This entry covers 17 crystals of three elements. Their static permittivity, effective electron mass and effective hole mass were calculated with PBE, using the unnamed plane-wave code. The mean atomic mass is given for reference. It follows from the formula alone.

```
crystal,structure,static relative permittivity,mean atomic mass (u),electron mass (mₑ),hole mass (mₑ)
B3P2N,Cmc2_1,9.26,18.06,0.372,0.561
Mg6TeSe5,P3m1,7.60,55.69,0.193,0.527
Al5GaN6,P31m,9.10,24.06,0.284,0.637
Mg3ZnSe4,P-43m,8.14,56.77,0.169,0.433
Si4GeC5,R3m,10.67,24.50,0.381,0.584
MgCdTe2,P-4m2,9.87,97.98,0.122,0.284
ZnHg2S3,C2,10.81,93.79,0.467,0.817
SiPN3,Amm2,9.04,20.22,0.519,0.757
RbK5S6,Amm2,6.11,39.44,0.529,2.149
YAlP2,P3m1,12.28,44.46,0.179,1.305
Ga2CdS4,I-4,9.54,54.30,0.215,0.519
ScPS4,I-4,9.30,34.03,1.233,1.802
MgGeP2,Pna2_1,11.84,39.72,0.451,0.343
CdZnS2,P-4m2,9.98,60.48,0.143,0.328
Li8S3O,Pm-3m,11.92,13.97,0.466,0.797
MgZnSe2,P3m1,9.11,61.91,0.131,0.345
Mg3Te2Se,P3m1,7.97,67.85,0.193,0.458
```

The static permittivity ranges from 6.11 for RbK5S6 to 12.28 for YAlP2. Knowing the static permittivity of a crystal in this table says little about its mean atomic mass. MgCdTe2 and CdZnS2 have nearly the same static permittivity, at 9.87 and 9.98. Their mean atomic mass differs clearly, at 97.98 u and 60.48 u. The mean static permittivity is 8.21 for the 4 crystals that contain selenium. It is 9.98 for the remaining ones.